Young's modulus and density of crystals of space group Fd-3m

Listed here are 16 crystals of space group Fd-3m together with their Young's modulus and density, each obtained from a SevenNet-l3i5 calculation in SevenNet.

| crystal | Young's modulus (GPa) | density (g/cm³) |
|---|---|---|
| Si3N4 | 583.00 | 3.9 |
| Ge3N4 | 339.45 | 6.3 |
| Lu2Mn2O7 | 250.20 | 7.8 |
| Sc2Ti2O7 | 229.84 | 4.1 |
| Lu2Zr2O7 | 217.46 | 7.5 |
| CoRh | 212.52 | 10.7 |
| La2Zr2O7 | 204.06 | 5.9 |
| La2Mn2O7 | 186.84 | 5.9 |
| Sc2Zr2O7 | 184.55 | 4.7 |
| Cd2Ru2O7 | 171.20 | 6.6 |
| NiPd | 162.78 | 10.2 |
| SnS2 | 51.03 | 4.1 |
| TiO2 | 49.36 | 1.8 |
| SnSe2 | 34.17 | 5.4 |
| LiReO4 | 25.11 | 4.9 |
| SnTe2 | 16.32 | 5.8 |

No clear connection between the density and the Young's modulus can be seen among these crystals. Of all entries, SnTe2 has the lowest Young's modulus at 16.32 GPa, and Si3N4 the highest at 583.00 GPa.